Comparing distance to the site's neighbours and change in volume per atom across barium-doped crystals

Here we have calculated the distance to the site's neighbours and change in volume per atom for 11 barium-doped crystals, using PBE as the method and GPAW as the program, and collected the results in a table.

```
crystal   crystal structure                                                             defect  mean distance to neighbours (Å)  change in volume (%)
RbCdF3     cubic perovskite                                         Ba-doped, cell of 40 atoms                           2.9765                   1.5
KO3                  I4/mcm                                         Ba-doped, cell of 32 atoms                           2.8151                  -0.7
CsPb2Br5             I4/mcm                                         Ba-doped, cell of 32 atoms                           3.5902                  -1.4
SrGe2             CdI2 type                                         Ba-doped, cell of 27 atoms                           3.2185                   1.2
Cs2TeCl6              Fm-3m                                         Ba-doped, cell of 36 atoms                           3.5420                  -4.0
Cs                      hcp                                         Ba-doped, cell of 36 atoms                           5.3367                  -2.0
NaFeO2                 C2/m                                         Ba-doped, cell of 32 atoms                           2.5464                   5.3
CsRbCl2              P4/mmm  Ba-doped, +2% biaxial strain in the (001) plane, cell of 32 atoms                           3.3252                   1.1
SrGa2                P6/mmm                                         Ba-doped, cell of 24 atoms                           3.5366                   1.6
SrGa2H2               P-3m1                                         Ba-doped, cell of 40 atoms                           2.7092                   1.5
SrIn2P2            P6_3/mmc                                         Ba-doped, cell of 30 atoms                           3.1655                   1.2
```

If we sort the table by distance to the site's neighbours, Ba-doped Cs comes out on top with 5.3367 Å, and Ba-doped NaFeO2 sits at the bottom with 2.5464 Å. In most cases, the crystal with the larger change in volume per atom of a pair is also the one whose distance to the site's neighbours is smaller, so one property tends to fall as the other rises. Not every pair follows the trend, however. Ba-doped SrGa2 has a larger change in volume per atom than Ba-doped KO3, with 1.6 % compared with -0.7 %, but its distance to the site's neighbours of 3.5366 Å is larger than the 2.8151 Å of Ba-doped KO3. If we separate the crystals that contain caesium from the others, we find a mean distance to the site's neighbours of 3.9485 Å for these 4 and 2.9954 Å for the remaining ones.